For 10 crystals that contain magnesium, we calculated the density, Young's modulus and bulk modulus with PBEsol in SIESTA 5.4.2, and the results are listed in the table.

| crystal | structure | density (g/cm³) | Young's modulus (GPa) | bulk modulus (GPa) |
|---|---|---|---|---|
| MgCdAg2 | Heusler | 8.18 | 81 | 89.5 |
| MgZnSn2O6 | R3 | 6.06 | 173 | 156.1 |
| Mg2InSn | Cmmm | 5.07 | 47 | 49.2 |
| Li2MgBi | P4/mmm | 4.90 | 67 | 33.6 |
| MgGeN2 | P3m1 | 4.23 | 168 | 127.2 |
| BaMgSi | P4/nmm | 3.81 | 63 | 38.2 |
| Ba2Mg | I4/mcm | 3.65 | 25 | 17.5 |
| Mg3Sn | Cmmm | 3.50 | 62 | 46.5 |
| Li4Mg3Bi | Im-3m | 3.19 | 52 | 29.4 |
| LiMg2 | P-3m1 | 1.43 | 42 | 28.8 |

As a rule, the crystals with a higher bulk modulus also have a higher density, though the rule is not strict. The tendency does not hold everywhere. Take MgGeN2 and Mg2InSn: MgGeN2 has the higher bulk modulus, 127.2 GPa against 49.2 GPa, but its density of 4.23 g/cm³ is lower than the 5.07 g/cm³ of Mg2InSn. The highest density in the table belongs to MgCdAg2, at 8.18 g/cm³, and the lowest to LiMg2, at 1.43 g/cm³.